**Calculated transverse speed of sound, elastic constant C11 and elastic constant C12 of crystals of three elements**

12 crystals of three elements listed. Their transverse speed of sound, elastic constant C11 and elastic constant C12 were calculated with MACE-MPA-0, run in MACE 0.3.16. Mean atomic mass here is a formula value, not an output of the runs.

| crystal | structure | transverse speed of sound (km/s) | C11 (GPa) | mean atomic mass (u) | C12 (GPa) |
|---|---|---|---|---|---|
| K2PtH6 | Fm-3m | 1.6 | 37 | 31.0 | 15.5 |
| Li3LaMn2 | P6/mmm | 2.0 | 47 | 44.9 | 30.0 |
| Mg3Te2Se | P3m1 | 2.0 | 63 | 67.8 | 31.2 |
| CdHgS2 | P4/mmm | 1.8 | 103 | 94.3 | 50.6 |
| CoPtSn4 | P4/mmm | 1.8 | 123 | 121.5 | 73.3 |
| Hf3TiC4 | Pm-3m | 4.3 | 553 | 78.9 | 124.8 |
| TiMn3O6 | R3 | 3.4 | 263 | 30.9 | 137.6 |
| ScInO3 | R-3c | 3.0 | 242 | 41.6 | 178.3 |
| CoNi6Pt | P4/mmm | 3.0 | 310 | 75.8 | 180.0 |
| Zr3Ta4C7 | R3m | 4.4 | 595 | 77.3 | 182.2 |
| HfMo2N3 | P-6m2 | 3.8 | 494 | 68.7 | 209.3 |
| TiTaC2 | P4/mmm | 4.8 | 606 | 63.2 | 218.6 |

Where the elastic constant C11 is higher, the transverse speed of sound is mostly higher as well. Not all pairs follow. For CdHgS2, elastic constant C11 is 103 GPa and transverse speed of sound is 1.8 km/s. For Li3LaMn2, elastic constant C11 is 47 GPa and transverse speed of sound is 2.0 km/s. So the higher elastic constant C11 comes with the lower transverse speed of sound here. Split the table. The 3 crystals that contain carbon have a mean elastic constant C11 of 585 GPa. The remaining ones have 187 GPa. Elastic constant C11 runs from 37 GPa for K2PtH6 up to 606 GPa for TiTaC2.